## Computed net spin moments per atom for a set of crystals that contain cobalt

Calculated values of net spin moments per atom are reported here for 11 crystals that contain cobalt. They were obtained with the unnamed code at the r2SCAN level. All calculations used structures that had been relaxed beforehand with PBEsol. The mean atomic mass is fixed by the chemical formula and is therefore not a result of the calculations.

```
crystal,structure,net moment per atom (μB),mean atomic mass (u)
FeCo,CsCl type,2.4,57
Fe4Co6NiPt,Fmm2,1.9,69
CoPd,WC type,1.2,83
AlCo2,P-3m1,0.9,48
Y2MnCoO6,P-6m2,0.8,39
CaZn5CdCo5,P3m1,0.6,65
Co3Pt3Mo2,Pmmm,0.6,119
VAlCo2,Heusler,0.5,49
CoAg2Sn,Pm,0.4,98
BaCo2As2,I4/mmm,0.2,81
CrCoSi2,P2_1,0.2,42
```

We find no consistent trend linking the net spin moment per atom to the mean atomic mass among the entries listed.

Whether each of these crystals can actually be prepared is not addressed by the calculations, and several exist only as theoretical structures.